# The maximum shift of a host atom, outward shift of the neighbours and gap between filled and empty levels of point defects in crystals that contain carbon

Calculations with PBEsol in GPAW 26.7.0 give the maximum shift of a host atom, outward shift of the neighbours and gap between filled and empty levels of 14 point defects in crystals that contain carbon, collected in the table.

| crystal | crystal structure | defect | max. shift of a host atom (Å) | mean outward shift of neighbours (Å) | gap between filled and empty levels (eV) |
|---|---|---|---|---|---|
| GeSiC2 | P3m1 | C-on-Si antisite (site 2 of 2), cell of 32 atoms | 0.22 | -0.19 | 1.082 |
| Si3SnC4 | P-43m | Si-on-C antisite, cell of 32 atoms | 0.27 | 0.25 | 0.861 |
| Si2SnC3 | P3m1 | C-on-Si antisite (site 2 of 2), cell of 54 atoms | 0.22 | -0.22 | 0.607 |
| CsBC7 | Amm2 | B vacancy, cell of 35 atoms | 0.17 | -0.04 | 0.517 |
| GeC | – | C vacancy, sheet, cell of 31 atoms | 0.78 | -0.14 | 0.465 |
| Si8Ge7C | C2 | Si-on-Ge antisite (site 2 of 4), cell of 32 atoms | 0.05 | -0.04 | 0.234 |
| Si5PbC6 | P3m1 | Si-on-C antisite (site 1 of 6), cell of 36 atoms | 0.26 | 0.26 | 0.120 |
| SiC | P6_3mc | C vacancy (site 1 of 2), cell of 31 atoms | 0.05 | 0.02 | 0.034 |
| HfSiC2 | P3m1 | Si vacancy (site 2 of 3), cell of 35 atoms | 0.46 | 0.40 | 0.000 |
| SiSn3C4 | P-43m | Si vacancy, cell of 31 atoms | 0.40 | 0.40 | 0.000 |
| Si5SnC6 | Cm | Si vacancy (site 1 of 5), cell of 23 atoms | 0.79 | 0.43 | 0.000 |
| Si2Ge2SnC | P3m1 | Sn-on-Ge antisite (next to 4 Si), cell of 24 atoms | 0.20 | 0.11 | 0.000 |
| GeSnC2 | – | Ge vacancy, sheet, cell of 31 atoms | 0.29 | 0.01 | 0.000 |
| Al4C3 | R-3m | Al-on-C antisite (6-fold site), −1.5% biaxial strain in the (0001) plane, cell of 28 atoms | 0.30 | 0.23 | 0.000 |

Crystals with a larger outward shift of the neighbours tend to have a smaller gap between filled and empty levels. The Si-on-C antisite in Si5PbC6 departs from this trend: its outward shift of the neighbours of 0.26 Å exceeds the 0.01 Å of the Ge vacancy in GeSnC2, yet its gap between filled and empty levels of 0.120 eV is larger than the 0.000 eV of the Ge vacancy in GeSnC2.